**Minimum direct gap and effective electron mass in crystals of three elements from calculations**

Here, 10 crystals of three elements are listed with their minimum direct gap and effective electron mass. Each value was computed with PBE+D3 in SIESTA. The crystal structures had been relaxed with PBEsol before these calculations.

| crystal | minimum direct gap (eV) | electron mass (mₑ) |
|---|---|---|
| GaAlSb2 (P3m1) | 0.4 | 0.046 |
| MgHg4S5 (I-4m2) | 0.3 | 0.048 |
| Ga3AsP2 (P3m1) | 1.3 | 0.108 |
| AlGa3O6 (R3) | 3.5 | 0.271 |
| Mg5ZnO6 (C2/m) | 3.8 | 0.328 |
| AlGaO3 (R3) | 4.0 | 0.328 |
| Al5C3N (P6_3/mmc) | 2.1 | 0.343 |
| Mg3Al2O6 (R3m) | 3.7 | 0.352 |
| Cd2HgF6 (Immm) | 2.2 | 0.360 |
| CsSrCl3 (Cmcm) | 5.6 | 0.433 |

The largest effective electron mass in the table belongs to CsSrCl3 (0.433 mₑ). The smallest effective electron mass belongs to GaAlSb2 (0.046 mₑ). Crystals with a larger minimum direct gap tend to have a larger effective electron mass as well. This is a general trend and not a strict rule. The trend does not hold for AlGaO3 and Cd2HgF6. AlGaO3 has a minimum direct gap of 4.0 eV, while Cd2HgF6 has 2.2 eV. However, AlGaO3 has an effective electron mass of 0.328 mₑ, which is smaller than the 0.360 mₑ of Cd2HgF6. The tendency also fails for AlGa3O6 and Al5C3N. AlGa3O6 has a minimum direct gap of 3.5 eV, while Al5C3N has 2.1 eV. So AlGa3O6 has the larger minimum direct gap. Its effective electron mass is smaller, though, with 0.271 mₑ against 0.343 mₑ for Al5C3N. A mean effective electron mass of 0.188 mₑ is found for the 4 crystals that contain gallium. The remaining crystals give a mean of 0.311 mₑ.